# Crystals that contain hafnium: volume per atom, density and formation energy

For 16 crystals that contain hafnium, volume per atom, density and formation energy were computed at the PET-OMat-S level using UPET 0.3.1 and are summarized in the table.

```
crystal,volume per atom (Å³),density (g/cm³),formation energy (eV/atom)
ZrHfH4 (C2/m),8.937,8.48,-0.551
Hf2VRu2N5 (I4/mmm),10.539,10.72,-0.733
ZrHf2Ta3N6 (P-62m),11.199,13.28,-1.449
Zr2HfCrN4 (C2/m),11.259,8.65,-1.427
ScHf3N4 (Pm-3m),11.585,11.40,-1.898
ZrHfC2 (P-6m2),12.820,9.51,-0.762
HfPtSi2 (Pmma),16.321,10.93,-0.623
HfNiGe2 (Pmn2_1),16.327,9.72,-0.359
HfOs2 (P6_3/mmc),16.814,18.40,-0.410
Zr3HfSi4Ge4 (C222),17.438,6.79,-0.521
HfV (WC type),18.323,10.40,0.376
HfAl (Cmcm),19.041,8.96,-0.392
HfTi2 (C2/m),19.088,7.95,0.031
Hf5Ge3 (P6_3/mcm),19.205,12.00,-0.661
HfTiSi (R3m),19.266,7.31,-0.183
Hf4TlSn2 (Cmmm),22.364,12.26,0.006
```

A larger volume per atom is mostly accompanied by a higher formation energy. For Hf5Ge3 and HfNiGe2 the trend does not hold: Hf5Ge3 has the larger volume per atom (19.205 Å³, 16.327 Å³ for HfNiGe2), and its formation energy of -0.661 eV/atom is lower than the -0.359 eV/atom of HfNiGe2. Whether each of these crystals can be made is not addressed by calculations of this kind, and some exist only in computation.